Calculated effective hole mass and band gap for crystals that contain rubidium

The table below lists the effective hole mass and band gap of 9 crystals that contain rubidium, all calculated with PBE in SIESTA 5.4.2. The structures we used were relaxed beforehand with a different method, PBEsol.

```
crystal         structure  hole mass (mₑ)  band gap (eV)
RbYCdN2              Ima2            1.75           0.37
Rb4PdPt              R-3m            1.61           0.88
RbLiTaNbO6            R3m            1.53           2.52
Rb2ScAgCl6         P4/mmm            0.80           1.73
RbLuS2               R-3m            0.49           2.12
RbKY2Cd2As4            Cm            0.40           0.78
Rb2Pb2IBr2Cl3        Pmm2            0.21           1.67
RbMg4ScAs4           P2/m            0.21           0.43
CsRbPb2IBr2Cl3       Pmm2            0.20           1.63
```

The effective hole mass ranges from 0.20 mₑ for CsRbPb2IBr2Cl3 up to 1.75 mₑ for RbYCdN2. For these crystals, the effective hole mass does not follow the band gap in any obvious way. For the 3 crystals in the table that contain chlorine, the mean effective hole mass comes to 0.40 mₑ. For all the others it is 1.00 mₑ.